The following table holds calculated values of the substitution energy and maximum gap near the Fermi level for 15 gallium-doped crystals. The calculations were done with PBEsol in VASP 6.6.1.

| crystal | crystal structure | defect | substitution energy (eV) | max. gap near the Fermi level (eV) |
|---|---|---|---|---|
| MgZn7O8 | Amm2 | Ga-doped, cell of 32 atoms | −0.4 | 0.8 |
| Cs2SiSe4 | C2/m | Ga-doped, cell of 28 atoms | 0.9 | 1.6 |
| TiSiO4 | C2 | Ga-doped, cell of 36 atoms | 5.6 | 3.9 |
| CN | Pnnm | Ga-doped, cell of 64 atoms | 4.4 | 2.8 |
| LuNbSi2O8 | I-4m2 | Ga-doped, cell of 36 atoms | 5.9 | 2.8 |
| MgZn2O3 | P3m1 | Ga-doped, cell of 36 atoms | −0.1 | 1.0 |
| MgZnO2 | I-42d | Ga-doped, +0.75% biaxial strain in the (001) plane, cell of 32 atoms | 0.1 | 1.8 |
| SiO2 | C222_1 | Ga-doped, cell of 36 atoms | 5.8 | 5.3 |
| MgZn3O4 | I-42m | Ga-doped, cell of 32 atoms | −0.2 | 1.1 |
| AlP | zinc blende | Ga-doped, cell of 32 atoms | 0.4 | 1.5 |
| CaGeN2 | I-42d | Ga-doped, cell of 32 atoms | 1.4 | 2.7 |
| LiAlO2 | P4_12_12 | Ga-doped, cell of 32 atoms | 2.9 | 4.4 |
| Cs2PdCl4 | P4/mmm | Ga-doped, cell of 28 atoms | −0.7 | 1.5 |
| CaCdC2O6 | R-3 | Ga-doped, cell of 40 atoms | 2.8 | 3.4 |
| Si3Sn3N8 | C2 | Ga-doped, cell of 28 atoms | 2.2 | 1.2 |

A tendency can be seen for the maximum gap near the Fermi level to be larger where the substitution energy is higher. Against this tendency, Ga-doped Si3Sn3N8 has a higher substitution energy than Ga-doped MgZnO2 (2.2 eV against 0.1 eV) and still a smaller maximum gap near the Fermi level (1.2 eV against 1.8 eV). Ga-doped LuNbSi2O8 and Ga-doped LiAlO2 also depart from the tendency. Of the two, the higher substitution energy belongs to Ga-doped LuNbSi2O8 (5.9 eV versus 2.9 eV), whereas the maximum gap near the Fermi level of Ga-doped LuNbSi2O8, 2.8 eV, is smaller than the 4.4 eV of Ga-doped LiAlO2. A mean substitution energy of −0.2 eV is found for the 4 crystals that contain magnesium, compared with 2.9 eV for the rest. The highest substitution energy in the table is found for Ga-doped LuNbSi2O8 (5.9 eV), and the lowest for Ga-doped Cs2PdCl4 (−0.7 eV). The defect energies are for neutral defects, with atoms exchanged with the pure elements.